### Crystals of space group C2 that contain nitrogen: mean nearest-neighbour distance, density and band gap

Calculations with PBEsol in VASP 6.6.1 provide the mean nearest-neighbour distance, density and band gap of the 7 crystals of space group C2 that contain nitrogen shown in the table below. Unlike the other quantities, the mean atomic mass is not calculated but derived from the chemical formula. Measured band gaps are usually larger than those obtained with PBEsol.

```
crystal       mean atomic mass (u)  mean nearest-neighbour distance (Å)  density (g/cm³)  band gap (eV)
Mg3Zn3Al4N8                  27.17                                 1.94             4.03            1.9
Mg3Zn3Ga4N8                  36.67                                 1.98             5.20            1.1
Mg3Zn3In4N8                  46.69                                 2.04             5.71            0.0
ZrHfTi2Nb2N6                 52.94                                 2.15             8.37            0.0
ZrHf2CN2                     81.37                                 2.26            11.45            0.0
In5As3N2                     82.69                                 2.31             6.20            0.0
Ga2In8As8PN                  85.12                                 2.47             5.61            0.0
```

The mean nearest-neighbour distance ranges from 1.94 Å for Mg3Zn3Al4N8 to 2.47 Å for Ga2In8As8PN. The mean atomic mass and the mean nearest-neighbour distance place the crystals in precisely the same order.